This entry collects lattice parameter c and lattice parameter b of 11 crystals of space group Pmmn that contain carbon, each obtained with PET-MAD-S 1.6 in UPET 0.3.1.

| crystal | c (Å) | b (Å) |
|---|---|---|
| RuC2 | 5.2571 | 4.2690 |
| Ti2CN | 6.0954 | 4.2842 |
| TiTaC2 | 6.2355 | 4.3978 |
| HfTiC2 | 6.3571 | 4.5152 |
| Nb2CN | 6.3723 | 4.4464 |
| Hf2CN | 6.5241 | 4.5801 |
| Ti2SiC | 7.2496 | 4.8138 |
| Nb2SiC | 7.4275 | 4.8050 |
| Ta2SiC | 7.4411 | 4.7768 |
| Hf2SiC | 7.5261 | 5.0605 |
| Zr2SiC | 7.5496 | 5.1107 |

The lattice parameter c tends to follow the lattice parameter b: a larger lattice parameter b usually comes with a larger lattice parameter c. Ti2SiC and Ta2SiC go against this tendency: Ti2SiC has the larger lattice parameter b (4.8138 Å against 4.7768 Å), yet its lattice parameter c is smaller (7.2496 Å against 7.4411 Å). Among these crystals, the largest lattice parameter c belongs to Zr2SiC and the smallest lattice parameter c to RuC2.